In the table, 13 point defects in crystals that contain tellurium are listed together with their gap between filled and empty levels and defect formation energy, obtained from PBEsol calculations performed in VASP 6.6.1.

```
crystal        crystal structure                                                                          defect  gap between filled and empty levels (eV)  defect formation energy (eV)
Zn6TeSe3S2                    Pm                                       S vacancy (site 2 of 2), cell of 23 atoms                                      0.88                          3.69
MgCdTe2                     P3m1                                                    Cd vacancy, cell of 35 atoms                                      0.00                          2.81
ScGeBiTe4                      –                                      Bi-on-Sc antisite, sheet, cell of 28 atoms                                      0.94                          2.27
GeSnBi4Te4Se4                  –                               Te vacancy (site 4 of 4), sheet, cell of 27 atoms                                      0.00                          1.76
CdHgTeSe                    P3m1                                                    Te vacancy, cell of 35 atoms                                      0.42                          1.50
AgAuTe4                     P2/c                                      Te vacancy (4-fold site), cell of 23 atoms                                      0.00                          1.22
Bi2Sb2Te5S                     –                               Te vacancy (site 3 of 5), sheet, cell of 19 atoms                                      0.35                          1.11
Sb4Te3S3                       –                S-on-Sb antisite (next to 2 S and 4 Te), sheet, cell of 20 atoms                                      0.00                          1.11
ZnCu2GeTe4                 I-42m    Cu-on-Ge antisite, −0.5% biaxial strain in the (001) plane, cell of 32 atoms                                      0.00                          0.44
BiSbTe2Se                     P1                     Sb-on-Bi antisite (next to 4 Se and 2 Te), cell of 30 atoms                                      0.09                          0.31
Ga4TeSeS2                      –                                       S-on-Se antisite, sheet, cell of 32 atoms                                      1.47                         −0.14
SnPbTeSe                     R3m                                             Pb-on-Sn antisite, cell of 28 atoms                                      0.24                         −0.16
Zn2TeSe                       Cm  Se-on-Te antisite, −1.5% biaxial strain in the (11-20) plane, cell of 32 atoms                                      0.55                         −0.68
```

The defect formation energies range from −0.68 eV for the Se-on-Te antisite in Zn2TeSe to 3.69 eV for the S vacancy in Zn6TeSe3S2. For the crystals listed here, the gap between filled and empty levels and the defect formation energy appear to be unrelated. All defects are taken as neutral. Their energies are given for exchange of atoms with the pure elements.